This table covers 6 crystals of space group P4mm. The band gap and maximum zone-centre phonon frequency without LO shift shown for each were computed with WC, and the runs were done in SIESTA.

| crystal | band gap (eV) | max. phonon at Γ, no LO shift (cm⁻¹) |
|---|---|---|
| BaTiSe3 | 0.0 | 259.88 |
| NaLiAu2Se2 | 0.0 | 219.47 |
| PbZrO3 | 2.2 | 566.93 |
| KNaHI | 3.6 | 759.50 |
| SnPbO3 | 0.7 | 641.94 |
| Cu3Se2 | 0.0 | 246.83 |

The 3 crystals that contain selenium have a mean band gap of 0.0 eV, and the others one of 2.2 eV. If you sort the crystals by maximum zone-centre phonon frequency without LO shift, the band gap mostly increases along with it, though a few crystals break the pattern. One exception is SnPbO3, with a maximum zone-centre phonon frequency without LO shift of 641.94 cm⁻¹ and a band gap of 0.7 eV, compared with PbZrO3, with a maximum zone-centre phonon frequency without LO shift of 566.93 cm⁻¹ and a band gap of 2.2 eV. Its maximum zone-centre phonon frequency without LO shift is higher, but its band gap is smaller.